### Results for crystals that contain germanium: volume per atom and longitudinal speed of sound

The table below lists the volume per atom and longitudinal speed of sound of 11 crystals that contain germanium, which I calculated with r2SCAN in GPAW. One column differs from the others: the mean atomic mass is given by the formula, not by the calculations.

\begin{tabular}{lrrr}
\hline
crystal & volume per atom (Å³) & longitudinal speed of sound (km/s) & mean atomic mass (u) \\
\hline
GeSn (NiAs type) & 24.186 & 3.626 & 95.67 \\
GeSn (wurtzite) & 28.678 & 4.294 & 95.67 \\
Zn2GeSnAs4 (I-4) & 23.806 & 4.700 & 77.72 \\
SiGe7 (P-43m) & 22.528 & 5.523 & 67.06 \\
GeS (rock salt) & 19.492 & 5.627 & 52.34 \\
CoGe (P2\_13) & 12.023 & 5.689 & 65.78 \\
Si2Ge5C (P-42m) & 19.165 & 6.253 & 53.92 \\
SiGe (P-3m1) & 21.448 & 6.570 & 50.36 \\
Si5Ge3 (P-43m) & 21.140 & 7.006 & 44.79 \\
Si5Ge (P3m1) & 20.620 & 7.965 & 35.51 \\
Si11Ge (Pmm2) & 20.423 & 8.449 & 31.80 \\
\hline
\end{tabular}

Of the crystals in the table, Si11Ge has the highest longitudinal speed of sound (8.449 km/s) and GeSn (NiAs type) the lowest (3.626 km/s). Where the mean atomic mass is higher, the longitudinal speed of sound is mostly lower. Compare CoGe and GeS. The mean atomic mass is 65.78 u for CoGe and 52.34 u for GeS, the longitudinal speed of sound 5.689 km/s and 5.627 km/s. Here the crystal with the higher mean atomic mass has the higher longitudinal speed of sound, contrary to the trend. The 3 crystals that contain tin have a mean longitudinal speed of sound of 4.207 km/s, the others one of 6.635 km/s.